# Debye temperature, maximum zone-centre phonon frequency without LO shift and bulk modulus in a set of crystals of space group Cmm2

Here are Debye temperature, maximum zone-centre phonon frequency without LO shift and bulk modulus for 17 crystals of space group Cmm2. Every value was calculated with PBEsol, using VASP 6.6.1.

| crystal | elastic Debye temperature (K) | max. phonon at Γ, no LO shift (cm⁻¹) | bulk modulus (GPa) |
|---|---|---|---|
| SiGeSn2O8 | 658.1 | 810.6 | 218 |
| HfSiSn2O8 | 586.7 | 804.8 | 221 |
| HfGe2SnO8 | 583.8 | 803.9 | 214 |
| Hf2GeSnO8 | 529.2 | 788.7 | 217 |
| TaNbW2O8 | 531.3 | 768.5 | 275 |
| SiGePb2O8 | 464.6 | 756.1 | 178 |
| Si5Sn2C | 402.1 | 570.9 | 87 |
| TaWMo2Si8 | 629.0 | 418.3 | 215 |
| NbCu3Te2S2 | 254.5 | 415.1 | 42 |
| Li3TaTe2Se2 | 111.6 | 395.2 | 9 |
| Mg3HgSe2S2 | 225.3 | 334.0 | 53 |
| MgCd3Se2S2 | 210.7 | 326.8 | 56 |
| Zn3PbSe2S2 | 186.1 | 324.8 | 48 |
| TaAu3Te2Se2 | 155.9 | 242.8 | 33 |
| TiTaW2 | 293.9 | 225.8 | 225 |
| TaNbW2 | 316.6 | 217.5 | 255 |
| Zn2Cd3Hg3Se8 | 180.0 | 213.3 | 56 |

The highest Debye temperature in the table belongs to SiGeSn2O8 at 658.1 K, and the lowest to Li3TaTe2Se2 at 111.6 K. Mostly, the crystals with a higher maximum zone-centre phonon frequency without LO shift also show a higher Debye temperature.

Li3TaTe2Se2 goes against this: its maximum zone-centre phonon frequency without LO shift is higher than that of TaNbW2 (395.2 cm⁻¹ against 217.5 cm⁻¹), yet its Debye temperature is lower, 111.6 K against 316.6 K. Hf2GeSnO8 and TaWMo2Si8 break the pattern as well. The maximum zone-centre phonon frequency without LO shift of Hf2GeSnO8 is higher, at 788.7 cm⁻¹ compared with 418.3 cm⁻¹, but its Debye temperature (529.2 K) is lower than that of TaWMo2Si8 (629.0 K). Between TaWMo2Si8 and NbCu3Te2S2 there is little difference in maximum zone-centre phonon frequency without LO shift (418.3 cm⁻¹ vs. 415.1 cm⁻¹), but a clear one in Debye temperature (629.0 K vs. 254.5 K).